Here is what I got for 13 crystals of two elements. The table lists their formation energy and density of states near the Fermi level, all calculated with r2SCAN in VASP 6.6.1.

```
crystal,structure,formation energy (eV/atom),DOS within 0.2 eV of the Fermi level (states/eV per atom)
Sr4La,R-3m,0.0916,1.60
BaAs2,P6/mmm,-0.8929,0.46
GeSn,Pmna,0.0699,0.07
Al3Cu,P4/mmm,-0.1005,0.28
SiPb3,P3m1,0.3886,0.32
Ta8Pt,I4/mmm,-0.2104,0.67
ZrSi,rock salt,-0.7536,0.22
VW3,Cmmm,-0.0604,0.46
Cu3Ge,Pmmn,0.0084,0.27
ZnIn5,R32,0.0914,0.43
W2C,Pnnm,-0.0249,0.48
NbGe2,I4/mmm,-0.2489,0.29
ScGa2,P6/mmm,-0.6231,0.36
```

The density of states near the Fermi level ranges from 0.07 states/eV per atom for GeSn up to 1.60 states/eV per atom for Sr4La. The formation energy tells you little about the density of states near the Fermi level in this table. I don't see a consistent pattern. With a formation energy of 0.0916 eV/atom for Sr4La and 0.0914 eV/atom for ZnIn5, the two are close, yet the density of states near the Fermi level comes out at 1.60 states/eV per atom and 0.43 states/eV per atom.